Take 10 films with (100) faces. Their density of states near the Fermi level and work function, as listed below, were obtained from PBE calculations in GPAW 26.7.0 with local orbitals. All structures had already been relaxed with PBEsol. The values here were calculated on those structures.

| crystal | crystal structure | film | DOS within 0.2 eV of the Fermi level (states/eV per atom) | work function (eV) |
|---|---|---|---|---|
| OsB2(100) | Pmmn | 7.2 Å | 0.3 | 5.082 |
| HgTe(100) | I-4m2 | 11.8 Å | 0.3 | 4.479 |
| ZrPtGe2(100) | Pmn2_1 | 6.1 Å | 0.5 | 4.358 |
| HfTiSi3Ge(100) | C2 | 6.5 Å | 0.5 | 4.131 |
| TiSi(100) | Pnma | 9.7 Å | 0.5 | 2.943 |
| PtGe2(100) | Pnnm | 5.8 Å | 0.6 | 4.537 |
| IrO2(100) | rutile | 9.0 Å | 0.7 | 6.368 |
| W2Mo3(100) | C2/m | 12.8 Å | 0.7 | 4.094 |
| WMoSi4(100) | C2/m | 3.9 Å | 1.1 | 4.421 |
| Co2C(100) | Pnnm | 4.3 Å | 1.6 | 4.139 |

For these crystals, the work function and the density of states near the Fermi level show no clear link. The work function of W2Mo3(100) is 4.094 eV. That of Co2C(100) is 4.139 eV, nearly the same. But their density of states near the Fermi level values, 0.7 states/eV per atom and 1.6 states/eV per atom, are clearly apart.